**Computed volume per atom and maximum atomic spin moment of crystals of space group I4/mcm**

For 13 crystals of space group I4/mcm, the volume per atom and maximum atomic spin moment were calculated with PBE, using VASP, and are given in the following table.

```
crystal,volume per atom (Å³),max. spin moment of an atom (μB)
Hf5CrIn2,21.36,0.00
Li4MnSb2,19.92,3.58
RbIn2Ni4,18.71,0.00
TiMn2Bi,18.33,3.17
Nb8VRu4Sn,17.18,0.00
V4CoSb2,16.29,0.02
TaV4Al3,15.08,0.00
Co2Ir,13.58,1.73
MnOs4PC2,12.37,2.12
MnFe4AsC2,9.88,1.85
VFe4SiC2,9.62,0.76
Mn5SiC2,9.39,1.00
Co2B,8.68,1.05
```

No systematic dependence of the maximum atomic spin moment on the volume per atom can be discerned among the crystals listed. The mean volume per atom is 10.31 Å³ over the 4 crystals that contain carbon and 16.57 Å³ over the remaining ones.